**Longitudinal speed of sound and shear modulus computed for crystals that contain oxygen**

The table below lists the longitudinal speed of sound and shear modulus of 18 crystals that contain oxygen, calculated with PBE in the unnamed plane-wave code.

```
crystal	structure	longitudinal speed of sound (km/s)	shear modulus (GPa)
RbKNiO2	Cmcm	3.632	12.68
Li2NbBiO6	R3	4.003	19.52
SrCeO3	P3m1	4.803	25.72
NbVZnCdO7	P1	5.037	27.51
Cd2SnO4	spinel	5.063	35.60
Mg2Zn3CdO6	C2	5.857	37.55
Mg2Zn3CdO6	P31m	5.887	38.82
Y2O3	P2_1/m	5.916	39.10
MnCoO3	R-3	6.717	52.35
Ti3VO8	Cm	8.160	57.77
YGa3O6	R3	6.416	62.72
LuHO2	Pmn2_1	4.970	62.87
SiGeN2O	P2_1	7.364	74.67
VBO3	R-3c	8.840	93.86
Si2N2O	Cmc2_1	9.688	93.94
HfVO4	I4_1md	6.848	97.58
Zr3NbO8	I4/mmm	7.749	99.35
CrW2O9	Cmmm	7.612	107.08
```

The highest shear modulus in the table belongs to CrW2O9, with 107.08 GPa. The lowest belongs to RbKNiO2, with 12.68 GPa. A higher shear modulus mostly goes with a higher longitudinal speed of sound in this table. Compare LuHO2 and Mg2Zn3CdO6 (P31m): the shear modulus is 62.87 GPa for LuHO2 and 38.82 GPa for Mg2Zn3CdO6 (P31m), so LuHO2 has the higher shear modulus. Its longitudinal speed of sound, however, is lower: 4.970 km/s against 5.887 km/s.